Using the unnamed code at the HSE06 level, the maximum atomic spin moments were computed for 14 crystals that contain tantalum, and the table below reports them. A prior relaxation with PBEsol provided the crystal structures on which these calculations are based. While the other values are calculated, the mean atomic mass is simply obtained from the chemical formula.

```
crystal               max. spin moment of an atom (μB)  mean atomic mass (u)
TaCrN2 (Cm)                                        2.7                 65.24
Ta5Cr5N12 (P321)                                   2.4                 60.58
Ta2NbVO8 (Imm2)                                    1.8                 52.81
TaVO4 (Pnc2)                                       1.5                 49.31
TiTaV2O8 (Cm)                                      1.3                 38.22
Ta3FeS6 (P6_322)                                   1.3                 79.11
Ta5V5N12 (P321)                                    1.1                 60.34
TaGaCu4O8 (I-4m2)                                  0.7                 45.20
HfTiTa2O8 (C222)                                   0.7                 59.69
Hf2TiTaO8 (Pmm2)                                   0.7                 59.48
Ba2TaRuO6 (P4/mmm)                                 0.7                 65.27
TiTaO4 (Pnc2)                                      0.7                 48.80
Ba2TaRuO6 (Fm-3m)                                  0.6                 65.27
Hf2Ti4TaNbO16 (Imm2)                               0.5                 44.93
```

Of the crystals in the table, TaCrN2 has the largest maximum atomic spin moment, at 2.7 μB, and Hf2Ti4TaNbO16 the smallest maximum atomic spin moment, at 0.5 μB. The values for mean atomic mass and maximum atomic spin moment appear unrelated in this table.

For the 3 entries that contain nitrogen, the maximum atomic spin moment averages 2.1 μB, compared with 1.0 μB for all other entries. A similar mean atomic mass, 65.24 u for TaCrN2 and 65.27 u for Ba2TaRuO6 (Fm-3m), does not lead to a similar maximum atomic spin moment here: the values are 2.7 μB and 0.6 μB. Whether every crystal listed here can actually be made is not something these calculations reveal, and some are known only as hypothetical structures.